# Computed gap between filled and empty levels and maximum atomic spin moment for a set of point defects in crystals that contain germanium

Listed below are 9 point defects in crystals that contain germanium with their gap between filled and empty levels and maximum atomic spin moment, calculated in VASP at the r2SCAN0 level. The structures used here come from a prior relaxation with PBE.

| crystal | crystal structure | defect | gap between filled and empty levels (eV) | max. spin moment of an atom (μB) |
|---|---|---|---|---|
| Si5GeN8 | Pm | C-doped, cell of 28 atoms | 3.37 | 0.4 |
| Si3GeSn2N8 | Pm | Sn vacancy (site 2 of 2), cell of 27 atoms | 2.88 | 0.6 |
| GeO2 | P4_2/mnm | P-doped, cell of 24 atoms | 2.36 | 0.5 |
| Si3GeO8 | Cmmm | Si vacancy (site 1 of 2), cell of 23 atoms | 1.89 | 0.7 |
| SiGe3 | P3m1 | Mn-doped, cell of 36 atoms | 1.15 | 4.1 |
| Si3GePb3C5 | P3m1 | Bi-doped, cell of 36 atoms | 0.59 | 0.1 |
| Si5Ge | Imm2 | Mg-doped, cell of 30 atoms | 0.00 | 0.0 |
| Hf2GeSnO8 | Cmm2 | Hf vacancy (site 2 of 2), cell of 23 atoms | 0.00 | 0.7 |
| SiGeO4 | Cmmm | Si vacancy, cell of 23 atoms | 0.00 | 0.6 |

The maximum atomic spin moment is largest for Mn-doped SiGe3, at 4.1 μB, and smallest for Mg-doped Si5Ge, at 0.0 μB. In this set, the maximum atomic spin moment does not follow the gap between filled and empty levels in any clear way.